Using Quantum ESPRESSO with PBE, we computed the band gap and formation energy of 10 crystals of three elements. The results are listed in the table. Unlike the other columns, the mean atomic mass did not come from the calculations, since it follows from the formula alone.

| crystal | band gap (eV) | formation energy (eV/atom) | mean atomic mass (u) |
|---|---|---|---|
| InNiCu (P3m1) | 0.00 | 0.060 | 79 |
| Ga4InSb5 (Imm2) | 0.00 | -0.149 | 100 |
| Zr2TiAl (Heusler) | 0.00 | -0.165 | 64 |
| HgPbS2 (R3m) | 0.39 | -0.247 | 118 |
| Mn3CoB2 (Fmm2) | 0.00 | -0.331 | 41 |
| Ni3PtSi8 (R-3m) | 0.00 | -0.350 | 50 |
| Zn3PbTe4 (P3m1) | 0.79 | -0.366 | 114 |
| PbSnS3 (Pnma) | 1.06 | -0.442 | 84 |
| CdPbS2 (P3m1) | 1.26 | -0.486 | 96 |
| NbV3O10 (Amm2) | 1.63 | -2.335 | 29 |

Crystals with a higher formation energy tended to have a smaller band gap. An exception to this was HgPbS2: its formation energy (-0.247 eV/atom) was higher than that of Ni3PtSi8 (-0.350 eV/atom), but its band gap (0.39 eV) was larger than that of Ni3PtSi8 (0.00 eV). Splitting the table into the 4 crystals that contain lead and the rest gave a mean band gap of 0.88 eV for the first group and 0.27 eV for the second.

The band gaps from PBE were likely smaller than measured ones, since this is usually the case for PBE.